We calculate the net spin moment per atom outside the frozen 4f shells, formation energy and volume per atom of 8 crystals of space group Cmcm with PBE+U in VASP 6.6.1 and collect the values in the table below.

```
crystal	net moment per atom, without frozen 4f (μB)	formation energy (eV/atom)	volume per atom (Å³)
GdDy2Tl5	0.9	-0.290	27.5
Li2SmEuSi3	0.0	-0.505	20.2
NdEu2GaCo3	1.7	-0.086	21.7
GdDy2NbO7	0.6	-3.744	13.7
SmEu2InCo3	1.8	-0.035	22.9
TbNi2O4	0.4	-2.093	10.7
PrEuAg5Si	0.9	-0.249	23.2
Li2NdEuSi3	0.0	-0.506	20.7
```

A larger net spin moment per atom outside the frozen 4f shells tends to go with a higher formation energy. Compare GdDy2NbO7 with Li2SmEuSi3: GdDy2NbO7 has the larger net spin moment per atom outside the frozen 4f shells (0.6 μB versus 0.0 μB) but the lower formation energy (−3.744 eV/atom versus −0.505 eV/atom). We split the table: the 3 crystals that contain silicon average 0.3 μB in net spin moment per atom outside the frozen 4f shells, the others 1.1 μB.